Calculated bulk modulus, mean nearest-neighbour distance and Debye temperature for crystals that contain gallium

The table lists bulk modulus, mean nearest-neighbour distance and Debye temperature for 12 crystals that contain gallium. All values were calculated with AM05 in VASP.

\begin{tabular}{lrrrr}
\hline
crystal & structure & bulk modulus (GPa) & mean nearest-neighbour distance (Å) & elastic Debye temperature (K) \\
\hline
GaSb & zinc blende & 48.7 & 2.65 & 254.3 \\
AlGa2Sb3 & I-4m2 & 50.4 & 2.66 & 265.1 \\
GaIr3 & Cu3Au type & 310.4 & 2.71 & 317.5 \\
GaAs & zinc blende & 67.2 & 2.45 & 334.2 \\
AlGa2As3 & I-4m2 & 68.2 & 2.46 & 348.0 \\
ScGa3 & Cu3Au type & 83.3 & 2.86 & 352.6 \\
GaInCu2O4 & P-3m1 & 141.7 & 1.90 & 381.4 \\
GaP & wurtzite & 82.9 & 2.35 & 434.0 \\
ScGaCu2O4 & P-3m1 & 149.7 & 1.89 & 449.6 \\
GaN & P6\_3/mmc & 159.7 & 1.90 & 561.6 \\
GaN & zinc blende & 186.1 & 1.95 & 618.2 \\
GaN & wurtzite & 186.2 & 1.94 & 621.6 \\
\hline
\end{tabular}

Look at Debye temperature and mean nearest-neighbour distance side by side. A higher Debye temperature usually comes with a smaller mean nearest-neighbour distance. Not every crystal fits. ScGa3 has a higher Debye temperature than GaSb (352.6 K against 254.3 K), but a larger mean nearest-neighbour distance (2.86 Å against 2.65 Å). Compare the two ends. GaN (wurtzite) shows the highest Debye temperature, 621.6 K. GaSb shows the lowest Debye temperature, 254.3 K.